### Point defects in crystals that contain nitrogen: calculated density of states near the Fermi level and substitution energy

I calculated density of states near the Fermi level and substitution energy for 9 point defects in crystals that contain nitrogen with HSE06, using the unnamed code. The results are collected in the table below.

| crystal | crystal structure | defect | DOS within 0.4 eV of the Fermi level (states/eV per atom) | substitution energy (eV) |
|---|---|---|---|---|
| In8As5N3 | I-4m2 | Te-doped, cell of 32 atoms | 0.075 | -0.10 |
| Y4TaN5 | I4 | As-doped, cell of 40 atoms | 0.175 | 3.08 |
| YZrN2 | R-3m | Hf-doped, cell of 28 atoms | 0.181 | 0.02 |
| NbN | NiAs type | Zn-doped, cell of 36 atoms | 0.191 | 3.81 |
| HfN | rock salt | Re-doped, cell of 32 atoms | 0.259 | 4.64 |
| WN | WC type | Sr-doped, cell of 36 atoms | 0.283 | -0.90 |
| TiN | rock salt | Li-doped, cell of 32 atoms | 0.315 | 1.31 |
| Hf5N4 | R-3m | C-doped, cell of 36 atoms | 0.340 | 0.97 |
| Hf8CN4 | R-3m | S-doped, cell of 26 atoms | 0.355 | 1.99 |

In this table, knowing the substitution energy of a crystal tells me little about its density of states near the Fermi level.